**Calculated values of bulk modulus and elastic constant C33 for crystals of three elements**

All values in the table below are results of calculations with PBE in GPAW. They give the bulk modulus and elastic constant C33 of 9 crystals of three elements.

```
crystal,structure,bulk modulus (GPa),C33 (GPa)
NaTaO3,P4/mbm,137.8,457.55
AlInS3,R-3,81.8,135.27
GaInS3,R32,79.1,123.10
BaAl2P2,P6_3/mmc,59.3,122.55
MgSnTe2,P4/mmm,42.2,102.07
NaSnP,P6_3mc,30.2,40.90
Ge4Te3S,R3m,35.7,37.64
ScAsO4,I-4,9.7,26.66
K3SI,R3,10.1,14.57
```

A higher elastic constant C33 goes, as a rule, with a higher bulk modulus. Of NaSnP and Ge4Te3S, it is NaSnP that has the higher elastic constant C33 (40.90 GPa, against 37.64 GPa for Ge4Te3S). Its bulk modulus, however, is lower: 30.2 GPa against 35.7 GPa.